Crystals of space group P3m1, computed maximum zone-centre phonon frequency without LO shift, band gap and minimum optical phonon frequency

Calculated maximum zone-centre phonon frequency without LO shift, band gap and minimum optical phonon frequency for 16 crystals of space group P3m1 follow. Method: rev-vdW-DF2, program: VASP. Unlike the other columns, mean atomic mass is fixed by the formula.

| crystal | max. phonon at Γ, no LO shift (cm⁻¹) | band gap (eV) | mean atomic mass (u) | min. optical phonon at Γ (cm⁻¹) |
|---|---|---|---|---|
| B2CS | 973 | 1.38 | 16 | 212.6 |
| CdPb2Br6 | 156 | 2.19 | 112 | 13.4 |
| CdPb2Cl6 | 214 | 2.66 | 82 | 19.7 |
| NbPtSe2S2 | 345 | 0.00 | 85 | 31.6 |
| IrSO | 403 | 0.00 | 80 | 291.6 |
| InBPN | 980 | 0.00 | 43 | −63.0 |
| AlSiPS | 518 | 0.91 | 30 | 93.3 |
| AlGePS | 437 | 0.81 | 41 | 78.4 |
| Ag2PbAsI | 186 | 0.41 | 125 | 29.6 |
| PbIBr | 117 | 2.28 | 138 | 62.0 |
| Ag2PbSbI | 157 | 0.38 | 134 | 22.3 |
| CdPb2I6 | 131 | 1.87 | 143 | 15.0 |
| AlSnPS | 377 | 0.72 | 52 | 68.9 |
| GaInSb2 | 200 | 0.00 | 107 | 30.3 |
| Al2PN | 638 | 0.00 | 25 | 147.0 |
| HfPtSe2S2 | 313 | 0.27 | 99 | 26.6 |

In most pairs of crystals, the one with the higher mean atomic mass has the lower maximum zone-centre phonon frequency without LO shift. An exception: InBPN has a higher mean atomic mass than AlSiPS (43 u, 30 u), while its maximum zone-centre phonon frequency without LO shift of 980 cm⁻¹ is higher than the 518 cm⁻¹ of AlSiPS. In the phonon frequency table, a negative value marks an imaginary frequency, so the structure is not stable as given.